# Films with (11-20) faces and their electron affinity and band gap

Here we collect 13 films with (11-20) faces. For each one the table gives the electron affinity and band gap, calculated with PBEsol using CP2K 2026.2.

```
crystal	crystal structure	film	electron affinity (eV)	band gap (eV)
In2B2SbP3(11-20)	–	7 Å, Sb at the surface	4.3	0.451
AlAs(11-20)	wurtzite	6.1 Å	4.4	0.928
SiGeSn2(11-20)	R3m	8.6 Å, H-capped	3.6	0.928
Cd2Pb3Te2S3(11-20)	R3m	8.4 Å	3.8	1.008
Pb2TeSe(11-20)	R-3m	4.4 Å	3.4	1.170
HgCdTe2(11-20)	P3m1	6.9 Å	3.4	1.549
CsInO2(11-20)	P6_3/mmc	8.5 Å	1.8	1.580
YCuSO(11-20)	R3m	9.5 Å	2.6	1.597
Ge5Sn(11-20)	P3m1	4.1 Å, H-capped	3.3	1.698
Tl3IBr2(11-20)	P-6m2	6.8 Å	3.2	2.095
Li2TaSbO6(11-20)	R-3	5.2 Å	4.0	2.630
LaYO3(11-20)	P3m1	7.6 Å	1.2	2.966
Si(11-20)	P6_3/mmc	3.8 Å, H-capped	2.4	3.245
```

Among these crystals, Si(11-20) has the largest band gap (3.245 eV) and In2B2SbP3(11-20) the smallest (0.451 eV). If you compare pairs of crystals, the one with the larger band gap mostly has the smaller electron affinity. An example that breaks the pattern: Li2TaSbO6(11-20) (band gap 2.630 eV, electron affinity 4.0 eV) and CsInO2(11-20) (band gap 1.580 eV, electron affinity 1.8 eV). Although the band gap of Li2TaSbO6(11-20) is larger, its electron affinity is larger. Averaged over the 4 crystals that contain oxygen, the band gap is 2.193 eV, compared with 1.452 eV for the rest.